### Crystals that contain caesium: band gaps

Using FLEUR with WC, the band gaps were calculated for 11 crystals that contain caesium. The table shows the results. The crystal structures were relaxed beforehand with PBEsol, a different method from the one used for these values. One column is not a calculated result: the mean atomic mass, which is fixed by the formula.

```
crystal            structure  band gap (eV)  mean atomic mass (u)
Cs2HfTiBr6             P-3m1           0.00                 97.16
CsSnBr3     cubic perovskite           0.19                 98.27
Cs2SnI3Br3              Fmm2           0.27                111.66
Cs2O                    R-3m           0.99                 93.94
Cs2SnPbCl6            P4/mmm           1.06                 80.44
CsPbBr3     cubic perovskite           1.45                115.96
CsKAg2O2                Immm           1.54                 69.96
Cs4Cl3F                Pm-3m           4.58                 82.12
Cs2ClF                P4/mmm           4.81                 80.07
CsRbCl2                P-3m1           4.99                 72.32
CsKF2                 P4/mmm           5.16                 52.50
```

In most cases, a crystal with a higher mean atomic mass has a smaller band gap. Compare CsPbBr3 with Cs2HfTiBr6. The mean atomic mass of CsPbBr3 is higher (115.96 u against 97.16 u), while its band gap is larger (1.45 eV against 0.00 eV).

Whether each of these crystals can be made is not shown by calculations of this kind, and a few of them exist only on paper.